## Results on Fermi velocity and density of states near the Fermi level for crystals that contain silicon

The table below lists the Fermi velocity and density of states near the Fermi level of 7 crystals that contain silicon, as calculated with vdW-DF-C09 in SIESTA 5.4.2. Before the present calculations, PBEsol had been used to relax the crystal structures. The column for mean atomic mass requires no calculation, since it is determined by the formula.

| crystal | mean Fermi velocity (×10⁵ m/s) | mean atomic mass (u) | DOS within 0.2 eV of the Fermi level (states/eV per atom) |
|---|---|---|---|
| TaVSiC (R3m) | 3.5 | 68 | 0.9 |
| TiVSiC (R3m) | 2.8 | 35 | 0.8 |
| ZrVSiC (R3m) | 2.9 | 46 | 0.7 |
| HfVSiC (R3m) | 2.9 | 67 | 0.7 |
| Ti2SiGe (Cmmm) | 3.8 | 49 | 0.6 |
| CaMgSi (P-6m2) | 6.0 | 31 | 0.5 |
| NiSi (Pmmn) | 5.9 | 43 | 0.3 |

Of the crystals in the table, TaVSiC has the highest density of states near the Fermi level, at 0.9 states/eV per atom, and NiSi the lowest, at 0.3 states/eV per atom. A higher density of states near the Fermi level is, for the most part, accompanied by a lower Fermi velocity. One departure from the trend concerns TaVSiC and ZrVSiC. With a density of states near the Fermi level of 0.9 states/eV per atom, TaVSiC lies above ZrVSiC at 0.7 states/eV per atom, but its Fermi velocity, 3.5 ×10⁵ m/s, is higher than that of ZrVSiC, 2.9 ×10⁵ m/s. A distinction can be drawn between the 4 crystals that contain vanadium, with a mean density of states near the Fermi level of 0.8 states/eV per atom, and the rest, with 0.5 states/eV per atom.